**Films with (010) faces: band gap and mean nearest-neighbour distance**

Below are the band gap and mean nearest-neighbour distance of 16 films with (010) faces. The values come from r2SCAN calculations done in VASP 6.6.1, not from measurement.

```json
[
  {"crystal": "GaIn2Sb2As(010)", "crystal structure": "Imm2", "film": "5.7 Å", "band gap (eV)": 0.0, "mean nearest-neighbour distance (Å)": 2.810},
  {"crystal": "TaW(010)", "crystal structure": "Cmme", "film": "9.2 Å", "band gap (eV)": 0.0, "mean nearest-neighbour distance (Å)": 2.738},
  {"crystal": "CuAg2Sn(010)", "crystal structure": "P2_1/m", "film": "4.5 Å", "band gap (eV)": 0.0, "mean nearest-neighbour distance (Å)": 2.709},
  {"crystal": "TiSi(010)", "crystal structure": "Cmmm", "film": "4.1 Å", "band gap (eV)": 0.0, "mean nearest-neighbour distance (Å)": 2.610},
  {"crystal": "Al2Ru(010)", "crystal structure": "Fddd", "film": "8.0 Å", "band gap (eV)": 0.0, "mean nearest-neighbour distance (Å)": 2.529},
  {"crystal": "HfPtSi2(010)", "crystal structure": "Pmn2_1", "film": "11.4 Å", "band gap (eV)": 0.0, "mean nearest-neighbour distance (Å)": 2.494},
  {"crystal": "TaNbAsP(010)", "crystal structure": "Cm", "film": "8.4 Å", "band gap (eV)": 0.0, "mean nearest-neighbour distance (Å)": 2.490},
  {"crystal": "TaTlS3(010)", "crystal structure": "Pnma", "film": "5.2 Å", "band gap (eV)": 1.5, "mean nearest-neighbour distance (Å)": 2.380},
  {"crystal": "TiCoSi4(010)", "crystal structure": "Amm2", "film": "5.2 Å", "band gap (eV)": 0.0, "mean nearest-neighbour distance (Å)": 2.373},
  {"crystal": "B3SbAs2(010)", "crystal structure": "Imm2", "film": "10.5 Å", "band gap (eV)": 0.2, "mean nearest-neighbour distance (Å)": 2.096},
  {"crystal": "Ag3O4(010)", "crystal structure": "P2_1/c", "film": "4.6 Å", "band gap (eV)": 0.0, "mean nearest-neighbour distance (Å)": 2.002},
  {"crystal": "TaNb3O8(010)", "crystal structure": "Cmmm", "film": "3.5 Å", "band gap (eV)": 0.0, "mean nearest-neighbour distance (Å)": 1.964},
  {"crystal": "Zn2SnO4(010)", "crystal structure": "Pbam", "film": "4.9 Å", "band gap (eV)": 2.2, "mean nearest-neighbour distance (Å)": 1.921},
  {"crystal": "ZrGeO4(010)", "crystal structure": "P2_1/c", "film": "9.3 Å", "band gap (eV)": 3.5, "mean nearest-neighbour distance (Å)": 1.866},
  {"crystal": "KCSN(010)", "crystal structure": "Pbcm", "film": "13.1 Å", "band gap (eV)": 4.7, "mean nearest-neighbour distance (Å)": 1.714},
  {"crystal": "SiGeO4(010)", "crystal structure": "Pc", "film": "14.2 Å", "band gap (eV)": 3.5, "mean nearest-neighbour distance (Å)": 1.639}
]
```

As a rule, the band gap tends to be smaller where the mean nearest-neighbour distance is larger. Compare TaTlS3(010) and TaNb3O8(010): TaTlS3(010) has a larger mean nearest-neighbour distance, 2.380 Å against 1.964 Å, and still its band gap of 1.5 eV is larger than the 0.0 eV of TaNb3O8(010). The mean nearest-neighbour distance ranges from 1.639 Å for SiGeO4(010) to 2.810 Å for GaIn2Sb2As(010).